The 19 crystals of three elements in the table were treated with PBE+D3 in Quantum ESPRESSO, and their mean nearest-neighbour distance and density are given as calculated. The mean atomic mass is not a calculated result but follows directly from the chemical formula.

| crystal | mean nearest-neighbour distance (Å) | density (g/cm³) | mean atomic mass (u) |
|---|---|---|---|
| ZnCdTe2 (P-4m2) | 2.70 | 5.7 | 108.2 |
| CaCd2As2 (P-3m1) | 2.77 | 5.8 | 82.9 |
| Zn2TeSe (R3m) | 2.50 | 5.5 | 84.3 |
| LiSbO2 (P3m1) | 2.10 | 4.4 | 40.2 |
| SiSnC2 (P-4m2) | 1.99 | 5.4 | 42.7 |
| SrCuSb (half-Heusler) | 2.91 | 6.0 | 91.0 |
| BiSbTe3 (R3m) | 3.08 | 7.1 | 142.7 |
| CaCd2P2 (P-3m1) | 2.68 | 4.9 | 65.4 |
| AlInP2 (P3m1) | 2.43 | 3.7 | 50.9 |
| BaLiCl3 (cubic perovskite) | 2.64 | 3.6 | 50.1 |
| Zn4HgTe5 (Imm2) | 2.66 | 6.1 | 110.0 |
| Ga2SbAs (P3m1) | 2.53 | 5.3 | 84.0 |
| CaCd2Sb2 (P-3m1) | 2.95 | 5.9 | 101.7 |
| MgZnO2 (R-3m) | 2.12 | 5.2 | 30.4 |
| BaLiF3 (cubic perovskite) | 2.18 | 5.2 | 40.3 |
| BC2N (Pmm2) | 1.55 | 3.5 | 12.2 |
| BaLiH3 (cubic perovskite) | 2.15 | 3.9 | 29.5 |
| K2AuP (Cmcm) | 2.84 | 4.6 | 76.5 |
| AlB3N4 (Pmm2) | 1.50 | 2.3 | 14.4 |

At the top of the mean nearest-neighbour distance scale stands BiSbTe3 with 3.08 Å, at the bottom AlB3N4 with 1.50 Å. Ordered by mean nearest-neighbour distance, the crystals fall roughly into the same order of mean atomic mass. Compared with Zn2TeSe, CaCd2P2 has a larger mean nearest-neighbour distance (2.68 Å against 2.50 Å) but a lower mean atomic mass (65.4 u against 84.3 u), contrary to the trend. Comparing K2AuP with Zn4HgTe5 gives a further deviation, since K2AuP combines the larger mean nearest-neighbour distance (2.84 Å, against 2.66 Å for Zn4HgTe5) with the lower mean atomic mass (76.5 u, against 110.0 u). In the series CaCd2P2 2.68 Å, CaCd2As2 2.77 Å, CaCd2Sb2 2.95 Å, where a single element descends one group of the periodic table, the mean nearest-neighbour distance grows at each step.